Minimum direct gap, effective hole mass and mean nearest-neighbour distance of single layers that contain selenium

Here, 8 single layers that contain selenium are listed with their minimum direct gap, effective hole mass and mean nearest-neighbour distance. Each value was computed with r2SCAN in VASP 6.6.1.

```
crystal       minimum direct gap (eV)  hole mass (mₑ)  mean nearest-neighbour distance (Å)
ScBiSb2Se6                      1.626            0.96                               2.7329
ScGeBiSe4                       1.389            0.44                               2.7639
PtSnSe3S                        1.283            0.42                               2.5040
Ga3In3Te2Se4                    1.661            0.32                               2.5469
Hf3TeSeS4                       1.725            0.27                               2.5882
Al4TeSe2S                       1.977            0.26                               2.4306
Ga4Te3Se3                       0.911            0.21                               2.5171
Sb2AsPSe8                       0.755            0.16                               2.3183
```

The mean nearest-neighbour distance ranges from 2.3183 Å for Sb2AsPSe8 to 2.7639 Å for ScGeBiSe4. Most crystals with a larger effective hole mass also show a larger mean nearest-neighbour distance. This does not have to hold for every pair. One exception can be seen when PtSnSe3S is compared with Hf3TeSeS4. PtSnSe3S has the larger effective hole mass, 0.42 mₑ against 0.27 mₑ. But its mean nearest-neighbour distance is smaller, 2.5040 Å against 2.5882 Å.